## Table of density of states near the Fermi level, minimum optical phonon frequency and mean nearest-neighbour distance for crystals with the cubic Laves structure

The density of states near the Fermi level, minimum optical phonon frequency and mean nearest-neighbour distance of 10 crystals with the cubic Laves structure follow. They were calculated with SIESTA 5.4.2, using PBE.

```
crystal,DOS within 0.2 eV of the Fermi level (states/eV per atom),min. optical phonon at Γ (cm⁻¹),mean nearest-neighbour distance (Å)
Au2Bi,0.2,22.4,3.0190
LiAg2,0.3,30.3,2.9298
Cu2Au,0.3,69.9,2.5926
MgAl2,0.4,111.9,2.8756
MgCu2,0.4,102.4,2.6300
SrPd2,0.4,80.0,2.9608
V2W,0.5,143.9,2.6194
YAl2,0.6,156.5,2.9417
YIr2,0.6,56.2,2.8326
ScAl2,0.6,159.2,2.8383
```

There is a positive tendency. Where the minimum optical phonon frequency is higher, the density of states near the Fermi level is mostly higher too. An exception: MgAl2 has a higher minimum optical phonon frequency than YIr2 (111.9 cm⁻¹ against 56.2 cm⁻¹). Its density of states near the Fermi level is lower all the same (0.4 states/eV per atom against 0.6 states/eV per atom). The minimum optical phonon frequency ranges from 22.4 cm⁻¹ for Au2Bi to 159.2 cm⁻¹ for ScAl2.